## Calculated density of states at the Fermi level and mean nearest-neighbour distance of sheets that contain selenium

Listed: 9 sheets that contain selenium, with their density of states at the Fermi level and mean nearest-neighbour distance from PBE+D3(BJ) calculations in GPAW 26.7.0.

| crystal | form | DOS at the Fermi level (states/eV per atom) | mean nearest-neighbour distance (Å) |
|---|---|---|---|
| GaSbTeSe2 | 3 layers | 0.14 | 2.7584 |
| TaSe2 | 2 layers | 0.92 | 2.5961 |
| TiSnSe4 | 4 layers | 0.28 | 2.5928 |
| Ta2PdSe6 | 2 layers | 0.19 | 2.5328 |
| TiSeS | 4 layers | 0.20 | 2.4523 |
| HfTeSe | single layer | 0.27 | 2.7401 |
| PtSe2 | 3 layers | 0.17 | 2.5210 |
| TaMoSe4 | single layer | 0.56 | 2.5588 |
| NbSnSeS3 | 2 layers | 0.48 | 2.4967 |

No clear link between density of states at the Fermi level and mean nearest-neighbour distance is visible here.